Fluorine-doped crystals: distance to the site's neighbours, substitution energy and change in volume per atom

The distance to the site's neighbours, substitution energy and change in volume per atom given here for 15 fluorine-doped crystals come from SevenNet-l3i5 calculations in SevenNet.

| crystal | crystal structure | defect | mean distance to neighbours (Å) | substitution energy (eV) | change in volume (%) |
|---|---|---|---|---|---|
| KLaTa2O6 | P4/mmm | F-doped, cell of 30 atoms | 2.142 | 1.108 | 1.0 |
| MgZn3O4 | P3m1 | F-doped, cell of 32 atoms | 2.208 | -0.196 | 1.6 |
| BaCaTi2O6 | Amm2 | F-doped, cell of 30 atoms | 2.034 | -0.532 | 0.0 |
| Ti8C5 | R-3m | F-doped, cell of 26 atoms | 2.232 | -1.821 | -0.7 |
| Sc2GaInO6 | Cm | F-doped, cell of 30 atoms | 2.089 | -0.366 | -0.1 |
| Ba3ZrTi2O9 | Cmm2 | F-doped, cell of 30 atoms | 2.228 | -0.704 | 0.9 |
| Ga3InO6 | Cm | F-doped, cell of 30 atoms | 2.155 | -0.197 | 1.6 |
| ZrO2 | P4_2/mnm | F-doped, cell of 24 atoms | 2.332 | 0.200 | 1.2 |
| Zr4Pd2O | Fd-3m | F-doped, cell of 28 atoms | 2.372 | 1.137 | 0.0 |
| In2O3 | Ia-3 | F-doped, cell of 40 atoms | 2.376 | -0.628 | 1.2 |
| In2CdO4 | spinel | F-doped, cell of 28 atoms | 2.393 | -0.786 | 1.4 |
| ZrHfTi2O8 | Pmm2 | F-doped, cell of 24 atoms | 2.257 | -0.162 | 1.2 |
| LiGaO2 | R-3m | F-doped, cell of 28 atoms | 2.207 | 0.093 | 3.2 |
| ZrHf3O8 | P2/m | F-doped, cell of 24 atoms | 2.280 | 0.562 | 1.1 |
| SrCa2Cu3O6 | Cmmm | F-doped, cell of 24 atoms | 2.116 | -1.495 | 1.0 |

The highest substitution energy belongs to F-doped Zr4Pd2O (1.137 eV), the lowest substitution energy to F-doped Ti8C5 (-1.821 eV). No clear link between substitution energy and change in volume per atom appears here. All defects are neutral. Their energies are for atoms exchanged with the pure elements.